**Carbon vacancies, calculated maximum shift of a host atom, outward shift of the neighbours and defect formation energy**

The table below lists the maximum shift of a host atom, outward shift of the neighbours and defect formation energy of 10 carbon vacancies, all calculated with SevenNet-0 in SevenNet.

| crystal | crystal structure | defect | max. shift of a host atom (Å) | mean outward shift of neighbours (Å) | defect formation energy (eV) |
|---|---|---|---|---|---|
| KAgMo2C2 | P-6m2 | C vacancy, cell of 23 atoms | 0.2 | 0.2 | 0.946 |
| SiSnC2 | P3m1 | C vacancy (site 1 of 6), cell of 35 atoms | 0.2 | 0.2 | −0.381 |
| Sc3C2F | P-3m1 | C vacancy, cell of 23 atoms | 0.3 | 0.1 | 1.657 |
| Nb4C3N | Fmm2 | C vacancy (site 2 of 2), cell of 23 atoms | 0.1 | 0.1 | 0.835 |
| ZrTaC2 | P4/mmm | C vacancy (next to 2 Ta and 4 Zr), −1.6% biaxial strain in the (001) plane, cell of 31 atoms | 0.1 | 0.1 | 0.882 |
| ZrNbCN | P4/mmm | C vacancy, cell of 31 atoms | 0.1 | 0.1 | 1.167 |
| NbSi5C6 | P3m1 | C vacancy (site 2 of 6), cell of 47 atoms | 0.0 | 0.0 | 2.665 |
| TaC | I4/mmm | C vacancy, −1.6% biaxial strain in the (001) plane, cell of 31 atoms | 0.1 | 0.0 | 0.600 |
| GeC | zinc blende | C vacancy, cell of 31 atoms | 0.0 | 0.0 | 0.487 |
| ZrTa4C5 | R-3m | C vacancy (site 3 of 3), cell of 39 atoms | 0.0 | 0.0 | 0.747 |

Of the crystals listed, the C vacancy in NbSi5C6 has the highest defect formation energy, at 2.665 eV, whilst the C vacancy in SiSnC2 has the lowest, at −0.381 eV. As far as this table goes, knowing the defect formation energy of a crystal tells one little about its maximum shift of a host atom. Mean defect formation energy: 1.556 eV for the 3 crystals that contain niobium, 0.705 eV for all the others. Neutral defects throughout. The energies assume atoms are exchanged with the pure elements.